The following table covers 9 crystals that contain scandium. It shows their calculated band gaps, obtained with PBEsol in VASP. The crystal structures were relaxed beforehand with LDA, a different method from the one used for these values. Unlike the other columns, the mean atomic mass was not computed. It is simply read off from the formula.

```
crystal    structure  band gap (eV)  mean atomic mass (u)
ScTaO4            Pc            3.0                  48.3
ScCoSi          Pnma            0.0                  44.0
Sc4Co7Ge6      Im-3m            0.0                  60.5
La2ScGaO6        R-3            4.4                  48.8
Sc2InN3         C2/m            0.8                  41.1
ScRuGe         P-62m            0.0                  72.9
Sc3InN4         Cmmm            0.6                  38.2
MgSc7          P-6m2            0.0                  42.4
Sc3GaN4         Cmmm            0.3                  32.6
```

The band gap does not follow the mean atomic mass in any obvious way. Neither one rises or falls with the other across the table.